# Table of bulk modulus, Debye temperature, Young's modulus and volume per atom for crystals of four elements

Calculations with MACE-MPA-0, performed in MACE, yield the bulk modulus, Debye temperature, Young's modulus and volume per atom of the 15 crystals of four elements listed below.

| crystal | structure | bulk modulus (GPa) | elastic Debye temperature (K) | Young's modulus (GPa) | volume per atom (Å³) |
|---|---|---|---|---|---|
| Nb2Cr2CN | P2_1/m | 299.7 | 630.9 | 361.75 | 11.53 |
| LaYGa2O6 | P4/mmm | 187.2 | 551.6 | 240.81 | 11.66 |
| La2ZrHfO7 | Imma | 167.5 | 477.5 | 217.04 | 14.49 |
| Ca2SiCO6 | R32 | 65.2 | 452.5 | 72.97 | 13.57 |
| La2TaN3O | Immm | 176.1 | 430.5 | 216.29 | 14.95 |
| PbSbPO6 | P312 | 106.7 | 400.3 | 133.00 | 13.37 |
| HfTi2NiSi4 | Pm | 153.3 | 394.0 | 141.15 | 14.62 |
| ZnIn4CdO8 | F-43m | 130.4 | 381.9 | 131.62 | 13.86 |
| Mg2SiSnP4 | I-4 | 77.4 | 370.9 | 76.53 | 23.17 |
| YTaSiGe | Pmc2_1 | 136.2 | 369.8 | 184.38 | 18.54 |
| FeNiPdPt | P4/mmm | 199.1 | 369.5 | 231.94 | 13.78 |
| Mg3Zn2HgO6 | Cm | 104.8 | 357.3 | 90.55 | 13.12 |
| Al4GeSb2Te | I-42m | 52.4 | 265.5 | 62.15 | 28.57 |
| NaLiTa2Se6 | Cmmm | 62.6 | 239.1 | 67.61 | 24.04 |
| MgZnHg2Se4 | Pmm2 | 43.7 | 177.8 | 41.79 | 28.12 |

The Debye temperature and the Young's modulus tend to rise together across the table. A counterexample is provided by Ca2SiCO6 and FeNiPdPt. The Debye temperature is 452.5 K for Ca2SiCO6 and 369.5 K for FeNiPdPt, so that of Ca2SiCO6 is higher. The Young's modulus is 72.97 GPa for Ca2SiCO6 and 231.94 GPa for FeNiPdPt, so that of Ca2SiCO6 is lower. With almost equal Debye temperature, at 370.9 K for Mg2SiSnP4 and 369.5 K for FeNiPdPt, the two crystals differ distinctly in Young's modulus, at 76.53 GPa and 231.94 GPa respectively.